Calculated elastic constant C11, bulk modulus, elastic constant C44 and mean nearest-neighbour distance for a set of crystals that contain magnesium

The table lists 16 crystals that contain magnesium. For each, the elastic constant C11, bulk modulus, elastic constant C44 and mean nearest-neighbour distance come from SevenNet-l3i5 calculations run in SevenNet 0.13.0.

| crystal | structure | C11 (GPa) | bulk modulus (GPa) | C44 (GPa) | mean nearest-neighbour distance (Å) |
|---|---|---|---|---|---|
| SrMg2N2 | P4mm | 150.31 | 68.3 | 1.96 | 2.18 |
| Mg2PI | R3m | 59.66 | 25.5 | 7.17 | 2.55 |
| Ba3MgP2O | P4/mmm | 47.44 | 34.3 | 9.93 | 2.58 |
| MgCd2SeS2 | P3m1 | 74.44 | 48.7 | 13.87 | 2.56 |
| MgZn3Se4 | P3m1 | 76.54 | 52.0 | 14.72 | 2.50 |
| Mg5ZnSe6 | R3 | 71.35 | 46.2 | 15.75 | 2.55 |
| Mg3ZnSe4 | Pm-3m | 107.36 | 67.2 | 36.02 | 2.74 |
| KMgF3 | cubic perovskite | 123.47 | 66.3 | 42.99 | 2.19 |
| MgHfZn3O6 | R3m | 223.24 | 134.8 | 47.49 | 2.02 |
| Mg4Ga2O7 | P6_3/mmc | 201.13 | 135.5 | 49.82 | 1.98 |
| Mg4Cd3O7 | R-3m | 228.62 | 146.9 | 59.33 | 2.23 |
| Mg3Ni8Pd | P-4m2 | 224.59 | 140.1 | 68.39 | 2.51 |
| Mg2ZnCdO4 | P4/mmm | 234.13 | 158.0 | 73.10 | 2.23 |
| Mg2MnZnO4 | P4mm | 236.74 | 133.7 | 76.30 | 2.13 |
| Mg3ZnSi4N8 | R-3m | 465.41 | 219.5 | 80.45 | 1.99 |
| MgGa2O4 | spinel | 216.16 | 160.9 | 100.41 | 2.00 |

Crystals with a higher bulk modulus mostly have a smaller mean nearest-neighbour distance, though not without exceptions. Mg3Ni8Pd and SrMg2N2 go against this. The bulk modulus of Mg3Ni8Pd is higher (140.1 GPa against 68.3 GPa), but its mean nearest-neighbour distance is larger (2.51 Å against 2.18 Å). Mg3ZnSe4 has the largest mean nearest-neighbour distance in the table (2.74 Å). The smallest mean nearest-neighbour distance belongs to Mg4Ga2O7 (1.98 Å).